The table lists the maximum zone-centre phonon frequency without LO shift, minimum optical phonon frequency and density of states near the Fermi level of 14 crystals of three elements, calculated with r2SCAN in the unnamed code.

```json
[
  {"crystal": "Hg2TeS (P4/mmm)", "max. phonon at Γ, no LO shift (cm⁻¹)": 165, "min. optical phonon at Γ (cm⁻¹)": -30.7, "DOS within 0.2 eV of the Fermi level (states/eV per atom)": 0.44},
  {"crystal": "AlW2N (P6_3/mmc)", "max. phonon at Γ, no LO shift (cm⁻¹)": 602, "min. optical phonon at Γ (cm⁻¹)": 13.0, "DOS within 0.2 eV of the Fermi level (states/eV per atom)": 0.42},
  {"crystal": "ThPt2Si2 (I4/mmm)", "max. phonon at Γ, no LO shift (cm⁻¹)": 413, "min. optical phonon at Γ (cm⁻¹)": 31.7, "DOS within 0.2 eV of the Fermi level (states/eV per atom)": 0.45},
  {"crystal": "AlInBi2 (Amm2)", "max. phonon at Γ, no LO shift (cm⁻¹)": 169, "min. optical phonon at Γ (cm⁻¹)": 35.3, "DOS within 0.2 eV of the Fermi level (states/eV per atom)": 0.36},
  {"crystal": "ThSbSe (P4/nmm)", "max. phonon at Γ, no LO shift (cm⁻¹)": 169, "min. optical phonon at Γ (cm⁻¹)": 56.6, "DOS within 0.2 eV of the Fermi level (states/eV per atom)": 0.44},
  {"crystal": "Ta3GaRu2 (P4/mmm)", "max. phonon at Γ, no LO shift (cm⁻¹)": 220, "min. optical phonon at Γ (cm⁻¹)": 65.0, "DOS within 0.2 eV of the Fermi level (states/eV per atom)": 0.56},
  {"crystal": "InAg2Au (P4/mmm)", "max. phonon at Γ, no LO shift (cm⁻¹)": 144, "min. optical phonon at Γ (cm⁻¹)": 67.8, "DOS within 0.2 eV of the Fermi level (states/eV per atom)": 0.27},
  {"crystal": "HfCuN2 (I4_1/amd)", "max. phonon at Γ, no LO shift (cm⁻¹)": 645, "min. optical phonon at Γ (cm⁻¹)": 97.0, "DOS within 0.2 eV of the Fermi level (states/eV per atom)": 0.32},
  {"crystal": "TaNbMo2 (Cmm2)", "max. phonon at Γ, no LO shift (cm⁻¹)": 240, "min. optical phonon at Γ (cm⁻¹)": 97.7, "DOS within 0.2 eV of the Fermi level (states/eV per atom)": 0.66},
  {"crystal": "YPdSn (half-Heusler)", "max. phonon at Γ, no LO shift (cm⁻¹)": 166, "min. optical phonon at Γ (cm⁻¹)": 121.0, "DOS within 0.2 eV of the Fermi level (states/eV per atom)": 1.02},
  {"crystal": "TiWC2 (Pmm2)", "max. phonon at Γ, no LO shift (cm⁻¹)": 642, "min. optical phonon at Γ (cm⁻¹)": 133.4, "DOS within 0.2 eV of the Fermi level (states/eV per atom)": 0.70},
  {"crystal": "NbCrN (P4/nmm)", "max. phonon at Γ, no LO shift (cm⁻¹)": 569, "min. optical phonon at Γ (cm⁻¹)": 142.0, "DOS within 0.2 eV of the Fermi level (states/eV per atom)": 0.36},
  {"crystal": "TaMo2N3 (P-62m)", "max. phonon at Γ, no LO shift (cm⁻¹)": 602, "min. optical phonon at Γ (cm⁻¹)": 164.3, "DOS within 0.2 eV of the Fermi level (states/eV per atom)": 0.53},
  {"crystal": "ZrNbC2 (P4/mmm)", "max. phonon at Γ, no LO shift (cm⁻¹)": 618, "min. optical phonon at Γ (cm⁻¹)": 213.9, "DOS within 0.2 eV of the Fermi level (states/eV per atom)": 0.30}
]
```

Knowing the density of states near the Fermi level of one of these crystals gives little indication of its minimum optical phonon frequency. Of all entries, the highest density of states near the Fermi level belongs to YPdSn (1.02 states/eV per atom) and the lowest density of states near the Fermi level to InAg2Au (0.27 states/eV per atom).

Following common practice, the table gives imaginary phonon frequencies as negative numbers. A structure with such a frequency is not stable in the form shown.